Here we look at 16 crystals that contain gallium. The table shows their band gaps. We calculated these values with B3LYP, using VASP. The crystal structures were relaxed before these calculations. This was done with another method, r2SCAN. The mean atomic mass is not a calculated result. It follows directly from the chemical formula.

| crystal | band gap (eV) | mean atomic mass (u) |
|---|---|---|
| Ga7InSb8 (F-43m) | 0.7 | 98.56 |
| Ga6Sb5As (Cm) | 0.6 | 91.84 |
| AlGa4Sb5 (R3m) | 0.8 | 91.47 |
| Ga2In4As3P3 (Cm) | 1.0 | 76.37 |
| Ga3As2P (Imm2) | 2.0 | 65.00 |
| AlGaIn3AsP4 (Cm) | 1.9 | 64.00 |
| AlGa2In2AsP4 (Cm) | 2.2 | 59.49 |
| AlGa4AsP4 (Cm) | 2.8 | 50.47 |
| YScGa4N6 (Cm) | 4.3 | 41.40 |
| BaGaBO4 (Pnma) | 5.8 | 40.27 |
| YAl2Ga3N6 (P-4m2) | 3.3 | 36.34 |
| ScGaN2 (Cm) | 2.4 | 35.67 |
| SrGaBO4 (Pnma) | 5.7 | 33.16 |
| ScGaO3 (R3m) | 4.0 | 32.54 |
| KGaF4 (I-4m2) | 7.8 | 30.80 |
| ScAl2GaO6 (R3) | 6.7 | 26.46 |

Let us start with the band gap. KGaF4 has the largest band gap in the table, at 7.8 eV. Ga6Sb5As has the smallest, at 0.6 eV. A pattern appears when we sort by band gap. As the band gap becomes larger, the mean atomic mass mostly becomes lower. Some crystals may break the pattern. Not every crystal follows this trend. Compare YScGa4N6 with ScGaN2. YScGa4N6 has the larger band gap of the two, 4.3 eV against 2.4 eV. Yet its mean atomic mass is higher, 41.40 u against 35.67 u. The same kind of exception appears with BaGaBO4 and ScGaO3. With 5.8 eV, BaGaBO4 has the larger band gap of the two, since ScGaO3 has 4.0 eV. Its mean atomic mass, however, is higher. It is 40.27 u for BaGaBO4 and 32.54 u for ScGaO3. Some crystals contain antimony. There are 3 of them. On average, their band gap is 0.7 eV. For the others, the average is 3.8 eV.

Not every crystal here has been made. Some exist only on paper, and calculations of this kind cannot tell us which ones can be.